This table contains 18 crystals that contain sodium. Their minimum direct gap and formation energy were not taken from experiment but calculated with PBE in VASP. Unlike the other columns, the mean atomic mass is determined by the composition alone and does not come from the calculations.

```json
[
  {"crystal": "NaAgO", "structure": "P-42m", "mean atomic mass (u)": 49.0, "minimum direct gap (eV)": 0.7, "formation energy (eV/atom)": -0.638},
  {"crystal": "NaGaO2", "structure": "Pna2_1", "mean atomic mass (u)": 31.2, "minimum direct gap (eV)": 2.8, "formation energy (eV/atom)": -1.871},
  {"crystal": "Na2AgBi3S6", "structure": "C2/m", "mean atomic mass (u)": 81.1, "minimum direct gap (eV)": 1.4, "formation energy (eV/atom)": -0.571},
  {"crystal": "NaZrTiBiO6", "structure": "Cm", "mean atomic mass (u)": 46.7, "minimum direct gap (eV)": 3.2, "formation energy (eV/atom)": -2.473},
  {"crystal": "NaLaZr2O6", "structure": "Pmm2", "mean atomic mass (u)": 44.0, "minimum direct gap (eV)": 3.8, "formation energy (eV/atom)": -3.184},
  {"crystal": "Na3VH6O7", "structure": "R3", "mean atomic mass (u)": 14.0, "minimum direct gap (eV)": 3.9, "formation energy (eV/atom)": -1.580},
  {"crystal": "Na3VAs2Cl2", "structure": "Fmm2", "mean atomic mass (u)": 42.6, "minimum direct gap (eV)": 0.5, "formation energy (eV/atom)": -0.714},
  {"crystal": "NaZr2BiO6", "structure": "Fm-3m", "mean atomic mass (u)": 51.0, "minimum direct gap (eV)": 0.9, "formation energy (eV/atom)": -2.426},
  {"crystal": "NaAgTe", "structure": "P4/nmm", "mean atomic mass (u)": 86.2, "minimum direct gap (eV)": 0.4, "formation energy (eV/atom)": -0.548},
  {"crystal": "NaBiSe2", "structure": "Fd-3m", "mean atomic mass (u)": 97.5, "minimum direct gap (eV)": 1.5, "formation energy (eV/atom)": -0.737},
  {"crystal": "NaCuBrCl", "structure": "R3m", "mean atomic mass (u)": 50.5, "minimum direct gap (eV)": 1.1, "formation energy (eV/atom)": -0.940},
  {"crystal": "NaYZnN2", "structure": "I4mm", "mean atomic mass (u)": 41.1, "minimum direct gap (eV)": 1.0, "formation energy (eV/atom)": -0.563},
  {"crystal": "NaPSe2", "structure": "C2/m", "mean atomic mass (u)": 53.0, "minimum direct gap (eV)": 0.9, "formation energy (eV/atom)": -0.492},
  {"crystal": "Na3AuCl4", "structure": "I4/mmm", "mean atomic mass (u)": 51.0, "minimum direct gap (eV)": 1.9, "formation energy (eV/atom)": -1.328},
  {"crystal": "NaS2N", "structure": "Imm2", "mean atomic mass (u)": 25.3, "minimum direct gap (eV)": 0.8, "formation energy (eV/atom)": 0.031},
  {"crystal": "Na3LiCl4", "structure": "P-43m", "mean atomic mass (u)": 27.2, "minimum direct gap (eV)": 5.0, "formation energy (eV/atom)": -1.782},
  {"crystal": "NaSnIBr2", "structure": "P4/mmm", "mean atomic mass (u)": 85.7, "minimum direct gap (eV)": 0.2, "formation energy (eV/atom)": -0.928},
  {"crystal": "NaLaHf2O6", "structure": "P4/mmm", "mean atomic mass (u)": 61.5, "minimum direct gap (eV)": 3.7, "formation energy (eV/atom)": -3.271}
]
```

At the upper end of the range of minimum direct gap lies Na3LiCl4 with 5.0 eV. At the lower end lies NaSnIBr2 with 0.2 eV. In general, a higher formation energy goes with a smaller minimum direct gap in this table, although the relation does not hold for every pair.

An exception to this tendency is NaPSe2: its formation energy is higher than that of NaSnIBr2 (-0.492 eV/atom against -0.928 eV/atom), yet its minimum direct gap is larger (0.9 eV against 0.2 eV). Although the formation energy is almost equal for NaZrTiBiO6 and NaZr2BiO6, at -2.473 eV/atom and -2.426 eV/atom, the minimum direct gap differs markedly: 3.2 eV for NaZrTiBiO6 against 0.9 eV for NaZr2BiO6. Averaged over the 7 crystals that contain oxygen, the minimum direct gap is 2.7 eV. For the other crystals the average is 1.3 eV.